Calculated density of states near the Fermi level, Young's modulus and elastic constant C11 of crystals with the Heusler structure

This table contains 8 crystals with the Heusler structure. Their density of states near the Fermi level, Young's modulus and elastic constant C11 were computed with r2SCAN+rVV10 in VASP 6.6.1. No calculation is involved in the mean atomic mass, which is given by the formula of each crystal.

```
crystal  DOS within 0.2 eV of the Fermi level (states/eV per atom)  mean atomic mass (u)  Young's modulus (GPa)  C11 (GPa)
TaAlRu2                                                        0.0                   103                    383        478
Al2AuPd                                                        0.2                    89                    116        187
Lu2MgAl                                                        0.5                   100                    105         88
Lu2MgGa                                                        0.5                   111                     88         78
Lu2MgIn                                                        0.6                   122                     75         73
TiAlRu2                                                        0.9                    69                    270        372
AlRu2Mo                                                        0.9                    81                    266        364
AlRu2W                                                         1.0                   103                    120        285
```

No crystal departs from the common order: the ranking by Young's modulus coincides with the ranking by elastic constant C11.